Calculations with EAM in LAMMPS 22 Jul 2025 provide the longitudinal speed of sound and Young's modulus of the 8 crystals of space group Cm gathered in the table below.

| crystal | longitudinal speed of sound (km/s) | Young's modulus (GPa) |
|---|---|---|
| NiPt3W | 3.961 | 128.2 |
| Co2CuAg | 4.582 | 108.7 |
| Fe3CoNiPd | 4.772 | 117.7 |
| CoNiPd2 | 4.817 | 141.1 |
| Co5NiPd | 5.145 | 150.0 |
| FeCo3Ni | 5.294 | 155.7 |
| Co2Ni3Cu | 5.377 | 183.5 |
| Co4NiCu | 5.441 | 177.9 |

Among these crystals the Young's modulus is highest for Co2Ni3Cu, at 183.5 GPa, and lowest for Co2CuAg, at 108.7 GPa. Comparing the Young's modulus with the longitudinal speed of sound, one finds that the two mostly rise together, a higher Young's modulus going with a higher longitudinal speed of sound in most of the table. A departure from this tendency is seen for NiPt3W and Co2CuAg. Of the two, NiPt3W has the higher Young's modulus, 128.2 GPa compared with 108.7 GPa, whereas its longitudinal speed of sound, 3.961 km/s, is lower than the 4.582 km/s of Co2CuAg.